Density of states near the Fermi level, degree of spin polarisation near the Fermi level and net spin moment per atom in a set of crystals that contain oxygen

Each row is one of 13 crystals that contain oxygen. The density of states near the Fermi level, degree of spin polarisation near the Fermi level and net spin moment per atom come from calculations with LDA. The program was VASP 6.6.1. Before these calculations, each crystal structure had been relaxed with r2SCAN.

\begin{tabular}{lrrrr}
\hline
crystal & structure & DOS within 0.2 eV of the Fermi level (states/eV per atom) & degree of spin polarisation (\%) & net moment per atom (μB) \\
\hline
Sr2ZrRuO6 & I4/m & 0.32 & 68.2 & 0.20 \\
Sr2HfRuO6 & I4/m & 0.33 & 68.1 & 0.20 \\
SrCaZrVO6 & F-43m & 0.36 & 51.7 & 0.08 \\
BaSrZrVO6 & F-43m & 0.37 & 64.3 & 0.09 \\
Sr2CrO4 & I4/mmm & 0.39 & 86.5 & 0.26 \\
Sr2RuSnO6 & I4/m & 0.48 & 91.9 & 0.20 \\
SrYFe2O5 & P4/mmm & 0.49 & 32.5 & 0.73 \\
BaYFe2O5 & P4/mmm & 0.51 & 39.5 & 0.79 \\
Ba2Fe2Se2OF2 & I4/mmm & 0.54 & 57.4 & 0.87 \\
TiV2RuO6 & R3 & 0.63 & 74.4 & 0.40 \\
Ba2Fe2Se2Br2O & I4/mmm & 0.70 & 72.2 & 0.87 \\
BaNi3O4 & Cmmm & 0.77 & 49.5 & 0.22 \\
FeHO2 & Pmn2\_1 & 0.98 & 54.3 & 0.65 \\
\hline
\end{tabular}

5 crystals in the table contain iron. Their mean net spin moment per atom is 0.78 μB. The rest average 0.21 μB. On the whole, a crystal with a larger net spin moment per atom also has a higher density of states near the Fermi level. This is a tendency, not a law. Compare SrYFe2O5 and BaNi3O4. SrYFe2O5 has the larger net spin moment per atom, 0.73 μB against 0.22 μB. But its density of states near the Fermi level, 0.49 states/eV per atom, is lower than the 0.77 states/eV per atom of BaNi3O4.